## Calculated change in volume per atom and distance to the site's neighbours of point defects in crystals that contain iron

This table gives change in volume per atom and distance to the site's neighbours for 8 point defects in crystals that contain iron. None of these values are measured. They come from PET-OMat-S calculations carried out in UPET.

```
crystal      crystal structure                      defect  change in volume (%)  mean distance to neighbours (Å)
FeSb3                     Im-3  Ge-doped, cell of 32 atoms                 -0.67                             2.34
Al2Fe                   I4/mmm                      20% Ag                  7.12                             2.68
MnFe2Ni5Pd4               Pmm2                      10% Co                 -0.02                             2.59
KFeSe2                    C2/c  Mn-doped, cell of 32 atoms                  0.21                             2.32
Na2FeO4                   Cmcm                      25% Mg                 -8.92                             2.12
Fe                         bcc                    6.25% Pd                  4.05                             2.54
Fe3Ge               Cu3Au type  Co-doped, cell of 32 atoms                 -0.16                             2.56
BiFeO3                     R3c  Rh-doped, cell of 40 atoms                 -1.95                             2.14
```

The change in volume per atom and the distance to the site's neighbours tend to go together in this table: a larger change in volume per atom usually comes with a larger distance to the site's neighbours. Compare Mn-doped KFeSe2 with Co-doped Fe3Ge. Although Mn-doped KFeSe2 has the larger change in volume per atom (0.21 % versus -0.16 %), its distance to the site's neighbours of 2.32 Å is smaller than the 2.56 Å of Co-doped Fe3Ge. The distance to the site's neighbours ranges from 2.12 Å for Na2FeO4 with 25% Mg to 2.68 Å for Al2Fe with 20% Ag.